This table holds calculated density and volume per atom of 10 crystals that contain fluorine. Method: PBE, program: VASP. Mean atomic mass is fixed by the formula, so it is not a result of these calculations.

| crystal | mean atomic mass (u) | density (g/cm³) | volume per atom (Å³) |
|---|---|---|---|
| EuSiF (P4/mmm) | 66.35 | 4.1 | 26.65 |
| TiClF (P4/nmm) | 34.10 | 2.6 | 21.82 |
| TiCl2F (P-6m2) | 34.44 | 2.8 | 20.40 |
| HgPtSeF3 (Immm) | 88.61 | 7.7 | 19.06 |
| PrAlF (P4/nmm) | 62.30 | 5.5 | 18.82 |
| Na3SF (P4/mbm) | 24.01 | 2.2 | 17.93 |
| Si3F (P6_3/m) | 25.81 | 3.1 | 14.00 |
| WF (Cmcm) | 101.42 | 12.9 | 13.01 |
| Li2ClF (R-3m) | 17.08 | 2.3 | 12.18 |
| CuF (P4/mmm) | 41.27 | 6.4 | 10.71 |

Where the density is higher, the mean atomic mass is usually higher too. Compare CuF and EuSiF: the density is higher for CuF (6.4 g/cm³, against 4.1 g/cm³), but the mean atomic mass is lower (41.27 u, against 66.35 u). EuSiF has the heavier atoms, yet it is the less dense of the two. Its atoms take up more room, 26.65 Å³ per atom against 10.71 Å³ for CuF, and this accounts for the difference.